The table lists the bulk modulus and volume per atom of 7 crystals that contain selenium, calculated with PBEsol in VASP 6.6.1.

```
crystal,bulk modulus (GPa),volume per atom (Å³)
Ni2SeS (P-6m2),147.1,13.777
CoSe2 (Pnnm),128.1,16.444
Ge3Se2S (P-3m1),68.2,20.660
ZnHg2Te2Se (Imm2),48.5,30.288
ZnCd3Te2SeS (Pm),47.8,28.606
Li3TlSe3 (Pm-3m),40.0,23.899
Ga2HgSe4 (I-4),36.5,25.340
```

- ZnHg2Te2Se has the largest volume per atom, 30.288 Å³, while Ni2SeS has the smallest, 13.777 Å³.
- Crystals with a larger volume per atom mostly have a lower bulk modulus.
- The tendency fails for ZnHg2Te2Se and Li3TlSe3. Although ZnHg2Te2Se has the larger volume per atom, 30.288 Å³ against 23.899 Å³, its bulk modulus of 48.5 GPa is higher than the 40.0 GPa of Li3TlSe3.